The table lists 9 crystals that contain iron with their degree of spin polarisation near the Fermi level, net spin moment per atom and mean nearest-neighbour distance. We calculate all values with WC in SIESTA 5.4.2.

```
crystal    structure  degree of spin polarisation (%)  net moment per atom (μB)  mean nearest-neighbour distance (Å)
MnFePd2        I-4m2                            49.48                      0.14                                 2.63
In8CdFe         C222                            32.38                      0.19                                 2.72
Ti2FeRuO6         R3                            97.96                      0.40                                 1.94
FeCo            Cmme                            63.88                      2.14                                 2.41
FeNi            R-3m                            57.60                      1.60                                 2.48
LaFe3Sn2      P6/mmm                            19.17                      1.04                                 2.74
Fe3NiPt2      P4/mmm                            69.36                      1.71                                 2.50
Fe3Sn          Fm-3m                            44.98                      1.66                                 2.59
FePd          P4/mmm                            60.74                      1.65                                 2.66
```

Crystals with a larger mean nearest-neighbour distance mostly have a lower degree of spin polarisation near the Fermi level. An exception is FePd against Fe3Sn: FePd has the larger mean nearest-neighbour distance of the two (2.66 Å against 2.59 Å), yet its degree of spin polarisation near the Fermi level of 60.74 % is higher than that of Fe3Sn (44.98 %). LaFe3Sn2 has the largest mean nearest-neighbour distance in the table, at 2.74 Å. Ti2FeRuO6 has the smallest, at 1.94 Å.